Using UPET with PET-OMAD-S, we computed Debye temperature, Poisson's ratio and Young's modulus for 13 crystals that contain gallium. The values follow.

\begin{tabular}{lrrr}
\hline
crystal & elastic Debye temperature (K) & Poisson's ratio & Young's modulus (GPa) \\
\hline
Y6AlGaN8 (C2/m) & 520.10 & 0.2991 & 208.85 \\
Y2Sc3GaN6 (R3) & 494.65 & 0.3235 & 155.71 \\
AlGaAsN (P222\_1) & 433.37 & 0.2878 & 133.97 \\
Al2GaSb2N (Imm2) & 323.89 & 0.2774 & 92.67 \\
Al3GaSb2AsP (Pm) & 314.39 & 0.2765 & 81.49 \\
Mg2VGaP4 (I-4) & 298.11 & 0.3833 & 47.30 \\
GaIn2AsP2 (I-4m2) & 286.91 & 0.2928 & 80.23 \\
GaIn3As2P2 (Pm) & 269.69 & 0.2929 & 75.37 \\
GaInS2 (Pmn2\_1) & 255.88 & 0.2154 & 54.55 \\
AlGa3In2Sb6 (P31m) & 216.74 & 0.2850 & 58.02 \\
GaIn2Sb3 (Imm2) & 205.28 & 0.2886 & 56.79 \\
GaIn2Sb3 (P3m1) & 203.89 & 0.2852 & 56.33 \\
BaGa2Au3 (P-3m1) & 165.53 & 0.3626 & 57.18 \\
\hline
\end{tabular}

Values of Poisson's ratio run from 0.2154 (GaInS2) up to 0.3833 (Mg2VGaP4). Here the Debye temperature and the Poisson's ratio are not clearly related.